**Comparing crystals of space group Cm by effective electron mass and volume per atom**

Using the unnamed code and r2SCAN, we calculated the effective electron mass and volume per atom for 18 crystals of space group Cm, and the table shows the results. Not all of these crystals are necessarily real. Calculations of this kind do not show which ones can be made, and a few exist only on paper.

```
crystal         electron mass (mₑ)  volume per atom (Å³)
AlGa2In3Sb6                  0.029                32.027
Cd2TeSe                      0.092                31.942
In4BrCl3                     0.293                30.459
Cd3TeSeS                     0.110                29.600
Al5Ga6InSb9As3               0.091                27.922
Ga6Sb4AsP                    0.039                26.175
MgCd2Hg3S6                   0.097                25.217
Zn3Al3SbAs2Se3               0.144                23.868
Al2GaBSb2As2                 0.084                23.143
Zn5HgSe2S4                   0.154                21.546
K2Na2H4SeS3                  0.371                21.053
Al4Ga2As3P2N                 0.149                19.723
La5LuO9                      1.558                15.909
Y2ScGa2InN6                  0.206                12.255
Sc2Zn2GaInO8                 0.287                12.098
GaInO3                       0.215                12.096
MgZnO2                       0.299                11.806
SiGeSnN4                     0.276                10.411
```

Crystals with a larger effective electron mass tend to have a smaller volume per atom, though not in every case. Not every crystal fits. In4BrCl3 has an effective electron mass of 0.293 mₑ and Al2GaBSb2As2 one of 0.084 mₑ, so the effective electron mass of In4BrCl3 is larger. Yet the volume per atom of In4BrCl3 is larger: 30.459 Å³ against 23.143 Å³. No crystal in the table exceeds the effective electron mass of La5LuO9, at 1.558 mₑ, and none falls below that of AlGa2In3Sb6, at 0.029 mₑ.